### Project table of crystals of space group P3m1 with band gaps

For this entry we calculated the band gaps of 11 crystals of space group P3m1, using LDA as implemented in ABINIT. The atomic positions and cell shapes used here were obtained earlier with PBEsol. The mean atomic mass is not a calculated result. It follows directly from the formula.

| crystal | mean atomic mass (u) | band gap (eV) |
|---|---|---|
| Si5GeC6 | 23.76 | 1.7 |
| Ga2PN | 46.11 | 0.0 |
| Al2GaAsN2 | 37.77 | 0.0 |
| In2AsP | 83.88 | 0.0 |
| GaInP2 | 61.62 | 0.5 |
| GaAlN2 | 31.18 | 2.8 |
| Al2BP3 | 26.28 | 0.8 |
| W2Si3C5 | 51.20 | 0.0 |
| InAlN2 | 42.45 | 0.7 |
| Al2GaInN4 | 36.82 | 1.2 |
| NbCrCN | 42.73 | 0.0 |

Crystals with a higher mean atomic mass tend to have a smaller band gap, though this is a tendency and not a strict rule. Take GaInP2 (mean atomic mass 61.62 u, band gap 0.5 eV) and Al2GaAsN2 (mean atomic mass 37.77 u, band gap 0.0 eV). The first has the higher mean atomic mass, but its band gap is larger, which goes against the trend.